Crystals of three elements: calculated effective electron mass and minimum direct gap

We calculated the effective electron mass and minimum direct gap of 13 crystals of three elements with rev-vdW-DF2 as implemented in CP2K, and the table that follows reports the values obtained.

| crystal | electron mass (mₑ) | minimum direct gap (eV) |
|---|---|---|
| ZnSnO3 (R3c) | 0.157 | 0.947 |
| B2PN (C2/m) | 0.238 | 1.093 |
| AlGaO3 (R3c) | 0.321 | 3.624 |
| SnBrCl (Cmmm) | 0.305 | 2.062 |
| AlGeTe3 (P-31m) | 0.094 | 0.947 |
| InBN2 (I-42d) | 0.312 | 1.793 |
| CsAg2Cl3 (Cmcm) | 0.426 | 2.227 |
| TiCoSb (half-Heusler) | 2.227 | 1.732 |
| La2Ti2O7 (Cmc2_1) | 1.601 | 2.980 |
| PbH3F (Pnma) | 0.528 | 4.170 |
| PbIF (P4/nmm) | 0.381 | 1.794 |
| GeSnS4 (I4_1/a) | 0.179 | 0.861 |
| ScAlO3 (R3m) | 1.601 | 4.405 |

The effective electron mass and the minimum direct gap broadly rise together: crystals whose effective electron mass is larger usually also have a larger minimum direct gap. An exception to the trend appears when TiCoSb is compared with AlGaO3. The effective electron mass of TiCoSb, 2.227 mₑ, is larger than that of AlGaO3, 0.321 mₑ, and still its minimum direct gap is smaller, 1.732 eV against 3.624 eV. Averaged over the 3 crystals that contain tin, the minimum direct gap comes to 1.290 eV, compared with 2.477 eV for the others.